**Films that contain silicon, calculated density of states near the Fermi level and work function**

Below are density of states near the Fermi level and work function of 14 films that contain silicon. All values were calculated in Quantum ESPRESSO with LDA. The structures used here were relaxed with r2SCAN in advance.

| crystal | crystal structure | film | DOS within 0.2 eV of the Fermi level (states/eV per atom) | work function (eV) |
|---|---|---|---|---|
| Si5C3(11-20) | P3m1 | 7.9 Å | 0.2 | 5.0 |
| Si6GeC(11-20) | R3m | 7.4 Å | 0.2 | 5.1 |
| PtSi(001) | Pnma | 11.8 Å | 0.3 | 4.9 |
| NiSi(001) | P2_13 | 8.9 Å | 0.3 | 5.0 |
| BaSi2(10-11) | CdI2 type | 11.6 Å | 0.5 | 3.2 |
| Sc2AlSi2(100) | P4/mbm | 19.6 Å | 0.5 | 3.7 |
| MgIr2Si(110) | Heusler | 8.4 Å | 0.5 | 4.8 |
| ZrTiSi3Ge(100) | C2 | 6.5 Å | 0.6 | 4.3 |
| TiPtSi2(100) | Pmn2_1 | 6.0 Å | 0.6 | 4.8 |
| HfSi(001) | Pnma | 10.4 Å | 0.6 | 4.3 |
| BaAlSi(11-20) | P-6m2 | 10.7 Å | 0.6 | 3.3 |
| BaSi(100) | Cmcm | 12.3 Å | 0.7 | 3.1 |
| TiSi(010) | Cmmm | 12.3 Å | 0.7 | 3.8 |
| ZrSi(001) | Pnma | 10.6 Å | 0.7 | 4.1 |

Of all entries, Si6GeC(11-20) has the largest work function and BaSi(100) the smallest work function, at 5.1 eV and 3.1 eV. On the whole, the work function is smaller where the density of states near the Fermi level is higher. The trend does not hold for ZrSi(001) and BaSi2(10-11). ZrSi(001) has the higher density of states near the Fermi level, 0.7 states/eV per atom against 0.5 states/eV per atom, but its work function is larger, 4.1 eV against 3.2 eV.